### Crystals that contain indium: calculated mean nearest-neighbour distance and density

We calculated the mean nearest-neighbour distance and density of 12 crystals that contain indium using PBEsol as implemented in VASP 6.6.1, and the results are collected in the following table. The mean atomic mass requires no calculation, as it is fixed by the chemical formula.

| crystal | mean nearest-neighbour distance (Å) | mean atomic mass (u) | density (g/cm³) |
|---|---|---|---|
| LaInPt4 (F-43m) | 2.8452 | 172.3 | 15.4 |
| In2Ag3Au (Pm) | 2.8990 | 125.0 | 11.3 |
| In2Te3 (Imm2) | 2.7751 | 122.5 | 5.8 |
| AlIn5Sb6 (P3m1) | 2.7818 | 111.0 | 5.5 |
| TaNbIn2Se4 (P-6m2) | 2.6621 | 102.4 | 7.4 |
| Al3In2Sb2As3 (R3m) | 2.5489 | 77.9 | 4.7 |
| InCu9Sn2 (P2) | 2.5709 | 77.0 | 9.2 |
| In3ClO4 (P4/mmm) | 2.2784 | 55.5 | 6.0 |
| Ga5In3N8 (P3m1) | 1.9835 | 50.3 | 6.5 |
| LiNb2InN4 (I-4m2) | 2.1791 | 45.5 | 7.1 |
| Na3InS2 (Pmmm) | 2.6456 | 41.3 | 2.5 |
| AlIn2B3N6 (Cm) | 1.6204 | 31.1 | 4.8 |

Of all entries, In2Ag3Au shows the largest mean nearest-neighbour distance, 2.8990 Å, and AlIn2B3N6 the smallest, 1.6204 Å. In general, a higher mean atomic mass goes along with a larger mean nearest-neighbour distance in this set. Not all pairs follow the trend. For In3ClO4, the mean atomic mass is higher than for Na3InS2 (55.5 u against 41.3 u), while the mean nearest-neighbour distance of In3ClO4 (2.2784 Å) is smaller than that of Na3InS2 (2.6456 Å).